### Crystals that contain ruthenium compared by Poisson's ratio, volume per atom and Debye temperature

The table lists the Poisson's ratio, volume per atom and Debye temperature of 15 crystals that contain ruthenium, which we calculate with PET-MAD-S 1.6 in UPET.

| crystal | structure | Poisson's ratio | volume per atom (Å³) | elastic Debye temperature (K) |
|---|---|---|---|---|
| TaNbRu2 | P4/mmm | 0.3825 | 15.912 | 267.02 |
| Ru3WN4 | P-3m1 | 0.3611 | 10.217 | 371.64 |
| TaVRu2 | P4/mmm | 0.3597 | 14.634 | 307.88 |
| AgIrRuMo | P3m1 | 0.3356 | 14.982 | 319.97 |
| LiIn2Ru | Heusler | 0.3332 | 16.899 | 280.36 |
| TaAlRu | Amm2 | 0.3133 | 15.287 | 366.74 |
| AlRuWC | P-6m2 | 0.3128 | 12.205 | 444.51 |
| RuMoN2 | Pnnm | 0.3105 | 9.855 | 566.48 |
| Ru4Si3Ge | R3 | 0.3090 | 13.417 | 396.07 |
| ScAl2Ru3 | P-3m1 | 0.2982 | 14.336 | 447.46 |
| TiInRu2 | P4/mmm | 0.2897 | 15.527 | 391.23 |
| TiCrRu2O8 | P2/m | 0.2868 | 10.101 | 696.73 |
| NbAlRu2 | Heusler | 0.2720 | 14.595 | 477.38 |
| Ti2Al2RhIrRu2 | I4mm | 0.2590 | 14.052 | 463.22 |
| RuAs4 | P2_1/c | 0.2485 | 18.918 | 400.09 |

TaNbRu2 has the highest Poisson's ratio in the table (0.3825), and RuAs4 has the lowest Poisson's ratio (0.2485). A higher Debye temperature largely goes together with a lower Poisson's ratio, though not for every pair of crystals.

RuMoN2 departs from this trend: its Debye temperature is higher than that of RuAs4 (566.48 K against 400.09 K), yet its Poisson's ratio is higher (0.3105 against 0.2485). Separating the 3 crystals that contain tantalum from the rest gives mean values of Poisson's ratio of 0.3518 and 0.3014, respectively.